Density, band gap, transverse speed of sound and Poisson's ratio for a set of crystals of space group Pmn2_1 that contain oxygen

PBEsol calculations in the unnamed plane-wave code give the density, band gap, transverse speed of sound and Poisson's ratio of the 7 crystals of space group Pmn2_1 that contain oxygen listed here.

| crystal | density (g/cm³) | band gap (eV) | transverse speed of sound (km/s) | Poisson's ratio |
|---|---|---|---|---|
| TiVO4 | 4.146 | 0.0 | 3.728 | 0.235 |
| HfSiO4 | 7.402 | 2.9 | 4.142 | 0.278 |
| ScTaO4 | 4.149 | 4.1 | 2.446 | 0.397 |
| NbVO4 | 4.876 | 0.0 | 3.067 | 0.287 |
| MgBi2O6 | 7.433 | 0.3 | 2.756 | 0.245 |
| YScO3 | 5.284 | 2.2 | 3.488 | 0.322 |
| GdYSc2O6 | 5.893 | 3.4 | 3.809 | 0.291 |

- The Poisson's ratio is highest for ScTaO4 and lowest for TiVO4, at 0.397 and 0.235.
- A higher Poisson's ratio tends to go with a larger band gap.
- Compare NbVO4 with MgBi2O6: Poisson's ratio 0.287 against 0.245, band gap 0.0 eV against 0.3 eV. The Poisson's ratio of NbVO4 is higher, and still its band gap is smaller.